**Computed volume per atom, bulk modulus and Young's modulus of crystals of space group Cm**

The table lists volume per atom, bulk modulus and Young's modulus for 7 crystals of space group Cm, all calculated with rVV10 in the unnamed plane-wave code.

| crystal | volume per atom (Å³) | bulk modulus (GPa) | Young's modulus (GPa) |
|---|---|---|---|
| Bi2TeSe2 | 32.46 | 33.96 | 41.0 |
| SnSeS | 25.34 | 35.13 | 47.2 |
| W2Te3S | 24.78 | 42.28 | 71.2 |
| ZrSeS | 24.64 | 36.41 | 56.6 |
| W4Te5S3 | 23.70 | 44.40 | 70.9 |
| W4TeSe7 | 22.06 | 49.32 | 80.5 |
| W4Te3S5 | 21.65 | 49.32 | 78.8 |

Averaged over the 4 crystals that contain tungsten, the bulk modulus was 46.33 GPa. For the rest it was 35.17 GPa. In most pairs of crystals, the one with the higher bulk modulus had the smaller volume per atom. The comparison of W2Te3S with ZrSeS ran the other way. With 42.28 GPa against 36.41 GPa, W2Te3S had the higher bulk modulus, yet its volume per atom of 24.78 Å³ was larger than the 24.64 Å³ of ZrSeS.